For 9 crystals of space group Cmmm, the formation energy and volume per atom were computed with PBE, using VASP. The results are given in the table.

```
crystal	formation energy (eV/atom)	volume per atom (Å³)
Si3CO8	-1.71	7.8
Ti3SiO8	-2.89	10.0
Dy2Fe3B6	-0.49	10.7
HfPbO4	-2.17	13.7
Ge3SnO4	-0.68	14.3
CoPt3Si8	-0.45	15.4
Ge3SnS4	-0.24	21.3
Ge3SnSe4	-0.26	24.0
Y11In9Fe4	-0.36	24.1
```

Crystals with a larger volume per atom mostly have a higher formation energy as well, though this is a tendency and not a strict rule. Y11In9Fe4 and Ge3SnS4 go against this trend. Y11In9Fe4 has the larger volume per atom of the two (24.1 Å³ against 21.3 Å³), yet its formation energy (-0.36 eV/atom) is lower than that of Ge3SnS4 (-0.24 eV/atom). Down the group, the volume per atom rises steadily: Ge3SnO4 14.3 Å³, Ge3SnS4 21.3 Å³, Ge3SnSe4 24.0 Å³.

With PBE, calculated volumes are usually a little larger than measured, and the densities correspondingly a little too low.